Below are the maximum zone-centre phonon frequency without LO shift, elastic constant C11, elastic constant C12 and elastic constant C44 of 10 crystals of space group R-3m, all computed with PET-OMAD-S using UPET 0.3.1.

\begin{tabular}{lrrrr}
\hline
crystal & max. phonon at Γ, no LO shift (cm⁻¹) & C11 (GPa) & C12 (GPa) & C44 (GPa) \\
\hline
Rh2W2C & 742 & 462.10 & 189 & 103.2 \\
YScAl2N4 & 707 & 390.90 & 134 & 117.2 \\
ZrTi6N7 & 621 & 467.21 & 152 & 195.8 \\
Zr3Hf4N7 & 566 & 436.72 & 140 & 194.3 \\
Zr4NbN5 & 544 & 415.81 & 143 & 183.8 \\
YScAl2P4 & 359 & 167.86 & 60 & 55.5 \\
YScAl2As4 & 291 & 147.95 & 56 & 48.0 \\
Ca4Ag2PbBi & 176 & 71.32 & 27 & 19.9 \\
In4Se3 & 134 & 70.70 & 35 & 24.0 \\
CsBiTe2 & 122 & 36.73 & 10 & 17.5 \\
\hline
\end{tabular}

At 742 cm⁻¹, the maximum zone-centre phonon frequency without LO shift of Rh2W2C is the highest in the table. At 122 cm⁻¹, that of CsBiTe2 is the lowest. Crystals with a higher elastic constant C12 mostly have a higher maximum zone-centre phonon frequency without LO shift as well. Not all crystals follow this. Zr4NbN5 has a higher elastic constant C12 than YScAl2N4 (143 GPa against 134 GPa) but a lower maximum zone-centre phonon frequency without LO shift (544 cm⁻¹ against 707 cm⁻¹). Down the group, the maximum zone-centre phonon frequency without LO shift falls step by step: YScAl2N4 707 cm⁻¹, YScAl2P4 359 cm⁻¹, YScAl2As4 291 cm⁻¹.

Calculations like these leave open whether all the crystals can be made. Some of them exist only on paper.